## A look at surface energy and mean nearest-neighbour distance in films with (110) faces

None of the numbers below were measured. The surface energy and mean nearest-neighbour distance of these 15 films with (110) faces were calculated with MEAM in LAMMPS.

| crystal | crystal structure | film | surface energy (J/m²) | mean nearest-neighbour distance (Å) |
|---|---|---|---|---|
| Ir(110) | fcc | 16.3 Å | 3.059 | 2.713 |
| Mo(110) | bcc | 4.4 Å | 2.841 | 2.725 |
| TiCo(110) | CsCl type | 10.5 Å | 2.804 | 2.501 |
| NbC(110) | rock salt | 14.3 Å | 2.655 | 2.240 |
| TiN(110) | rock salt | 10.3 Å | 2.469 | 2.084 |
| Ti(110) | fcc | 17.2 Å | 2.272 | 2.865 |
| Co5Pd(110) | P4/mmm | 7.2 Å | 2.183 | 2.415 |
| FeCo2Ni2(110) | I4/mmm | 3.5 Å | 2.081 | 2.373 |
| FePd(110) | P4/mmm | 3.8 Å | 2.018 | 2.579 |
| Fe2CoNi(110) | P4/mmm | 4.1 Å | 1.952 | 2.429 |
| Pd(110) | fcc | 4.2 Å | 1.653 | 2.628 |
| NiCu(110) | P4/nmm | 7.0 Å | 1.604 | 2.471 |
| MnFeCoNi(110) | P4mm | 8.2 Å | 1.515 | 2.439 |
| Cu2Pt(110) | Immm | 10.9 Å | 1.490 | 2.565 |
| Al3CoNi2(110) | P4/mmm | 4.0 Å | 1.452 | 2.408 |

Of all the crystals here, Ir(110) has the highest surface energy (3.059 J/m²) and Al3CoNi2(110) the lowest (1.452 J/m²). Knowing the surface energy of a crystal here tells you little about its mean nearest-neighbour distance. On average, the surface energy is 1.721 J/m² for the 5 crystals that contain nickel and 2.344 J/m² for the others.